### Calculated substitution energy and density of states near the Fermi level of bismuth-doped crystals

Each row is one of 17 bismuth-doped crystals, and the columns give its substitution energy and density of states near the Fermi level as calculated with PBE using GPAW.

```
crystal     crystal structure                             defect  substitution energy (eV)  DOS within 0.4 eV of the Fermi level (states/eV per atom)
HfTiCN                 P4/mmm         Bi-doped, cell of 32 atoms                       7.7                                                      0.277
Ba2TaSnO6              P4/mmm         Bi-doped, cell of 40 atoms                       3.7                                                      0.055
ZrHf2TiSi4                 Pm         Bi-doped, cell of 32 atoms                       3.4                                                      0.356
TiSi                     Pnma         Bi-doped, cell of 32 atoms                       3.2                                                      0.454
WMoTe4                      –  Bi-doped, sheet, cell of 36 atoms                       2.7                                                      0.358
NiSi2                fluorite         Bi-doped, cell of 24 atoms                       2.7                                                      0.317
MoGe2                  I4/mmm         Bi-doped, cell of 27 atoms                       2.1                                                      0.295
SrNb2PbO6              P4/mmm         Bi-doped, cell of 40 atoms                       2.0                                                      0.399
ZrAs2                    Pnma         Bi-doped, cell of 24 atoms                       1.3                                                      0.211
Si5Ge6Pb                 P3m1         Bi-doped, cell of 36 atoms                       1.3                                                      0.205
BeGeAs2                   R3m         Bi-doped, cell of 28 atoms                       1.2                                                      0.119
Si4GeSn3                   Cm         Bi-doped, cell of 32 atoms                       0.9                                                      0.140
Hf3Sb                P6_3/mmc         Bi-doped, cell of 24 atoms                       0.8                                                      1.007
Ge                      Pm-3m         Bi-doped, cell of 32 atoms                       0.5                                                      0.487
Ge2Sn                   P-3m1         Bi-doped, cell of 24 atoms                       0.5                                                      0.210
GeSn                     P3m1         Bi-doped, cell of 24 atoms                       0.2                                                      0.190
Li3Ag3Sn2                Pmm2         Bi-doped, cell of 32 atoms                       0.1                                                      0.268
```

Among these crystals, Bi-doped Ba2TaSnO6 has the lowest density of states near the Fermi level (0.055 states/eV per atom) and Bi-doped Hf3Sb the highest (1.007 states/eV per atom). Knowing the substitution energy of a crystal here tells you little about its density of states near the Fermi level. Take the 3 crystals that contain hafnium. Their mean density of states near the Fermi level is 0.547 states/eV per atom, against 0.265 states/eV per atom for the others.